We calculated the electron affinity, band gap and ionisation energy of 8 films that contain oxygen. The method was PBEsol, and the program was GPAW. We did not relax the structures again. They had been relaxed with PBE before.

\begin{tabular}{lrrrrr}
\hline
crystal & crystal structure & film & electron affinity (eV) & band gap (eV) & ionisation energy (eV) \\
\hline
Cu2O(111) & Pn-3m & 5.0 Å & 4.076 & 0.73 & 4.801 \\
ZnO(10-10) & wurtzite & 8.5 Å & 4.922 & 0.98 & 5.905 \\
ZrO2(100) & – & 7 Å, O at the surface & 4.019 & 3.43 & 7.452 \\
Zr2WO6(010) & – & 8 Å, W at the surface & 4.301 & 1.33 & 5.627 \\
ZnWO4(001) & P2/c & 7.5 Å & 5.043 & 2.56 & 7.607 \\
Au2O3(010) & Fdd2 & 13.0 Å & 5.978 & 0.20 & 6.176 \\
SiO2(0001) & P3\_221 & 9.2 Å & 4.781 & 3.61 & 8.392 \\
Y2Si2O7(110) & C2/m & 10.8 Å & 2.145 & 4.20 & 6.341 \\
\hline
\end{tabular}

The band gap ranges from 0.20 eV for Au2O3(010) to 4.20 eV for Y2Si2O7(110). In most cases, a crystal with a larger band gap also has a higher ionisation energy. This is a tendency, not a law. Among the departures from this tendency is Zr2WO6(010). Its band gap of 1.33 eV exceeds the 0.20 eV of Au2O3(010), whereas its ionisation energy (5.627 eV) is lower than the 6.176 eV found for Au2O3(010).